Films with (110) faces: work function and surface energy

For 13 films with (110) faces, we calculated work function and surface energy with PBE, using CP2K 2026.2. The results are given in the following table.

```
crystal,crystal structure,film,work function (eV),surface energy (J/m²)
TaW(110),CsCl type,11.5 Å,4.90,2.93
TaAlCoRu(110),P4mm,4.4 Å,4.72,2.05
NbAlRu2(110),Heusler,6.6 Å,4.65,2.49
Ti2RuRe(110),Heusler,8.8 Å,4.63,2.69
TiNiWMo(110),F-43m,8.7 Å,4.56,2.34
WMoSi2Ge2(110),P4mm,9.3 Å,4.43,1.92
WSiGe(110),I4mm,7.0 Å,4.41,1.90
GePb(110),zinc blende,9.1 Å,4.37,0.51
NbP(110),I4_1md,3.5 Å,4.35,2.07
Ti3Pd5(110),P4/mmm,9.3 Å,4.27,1.50
ZrTiSi4(110),F222,6.4 Å,4.05,1.98
Li2AgSn(110),Heusler,6.9 Å,3.97,0.64
ScInN2(110),P4/mmm,4.6 Å,3.92,0.86
```

Of all entries, ScInN2(110) shows the smallest work function, 3.92 eV, and TaW(110) the largest, 4.90 eV. When the crystals are compared pairwise, the one with the larger work function mostly has the higher surface energy too. Not every pair follows the rule. For WMoSi2Ge2(110) the work function is 4.43 eV and for NbP(110) it is 4.35 eV, yet the surface energy of WMoSi2Ge2(110) (1.92 J/m²) is lower than that of NbP(110) (2.07 J/m²). A similar work function does not imply a similar surface energy here. For GePb(110) the work function is 4.37 eV and the surface energy 0.51 J/m², for NbP(110) the work function is 4.35 eV and the surface energy 2.07 J/m². Among the entries, 3 contain ruthenium. Their mean work function is 4.67 eV, compared with 4.32 eV for the rest.